We use VASP 6.6.1 with PBEsol to calculate the change in volume per atom, density of states near the Fermi level and distance to the site's neighbours of 11 point defects in crystals that contain vanadium. The table shows the results.

| crystal | crystal structure | defect | change in volume (%) | DOS within 0.4 eV of the Fermi level (states/eV per atom) | mean distance to neighbours (Å) |
|---|---|---|---|---|---|
| VAgSeO | Pmm2 | 25% N | −0.7 | 0.49 | 1.83 |
| V5SiB2 | I4/mcm | 12.5% Cl | 1.3 | 0.43 | 2.30 |
| TiVSi2 | Cmmm | Y-doped, cell of 32 atoms | 6.4 | 0.72 | 3.01 |
| V3B2 | P4/mbm | Ta-doped, cell of 30 atoms | 1.8 | 0.40 | 2.32 |
| TaVN2 | P-6 | 16.7% Nb | −0.1 | 0.24 | 2.16 |
| VSi3C4 | P3m1 | P-doped, cell of 32 atoms | 3.6 | 0.33 | 2.16 |
| Ta2VC3 | I4/mmm | 25% Sc | 0.4 | 0.42 | 2.20 |
| HfV2 | cubic Laves | Y-doped, cell of 24 atoms | 2.3 | 1.70 | 3.15 |
| HfTiVN3 | P-3m1 | 25% Zr | 2.1 | 0.51 | 2.25 |
| V6GaSi | Pm-3 | Cu-doped, cell of 32 atoms | −0.5 | 1.30 | 2.62 |
| TiVBe4 | F-43m | 25% Zr | 2.7 | 0.63 | 2.69 |

As a rule, the table shows a larger distance to the site's neighbours for crystals whose density of states near the Fermi level is higher. Compared with Ta-doped V3B2, VAgSeO with 25% N goes against the trend. It has a higher density of states near the Fermi level, 0.49 states/eV per atom instead of 0.40 states/eV per atom, and still its distance to the site's neighbours of 1.83 Å is smaller than the 2.32 Å of Ta-doped V3B2.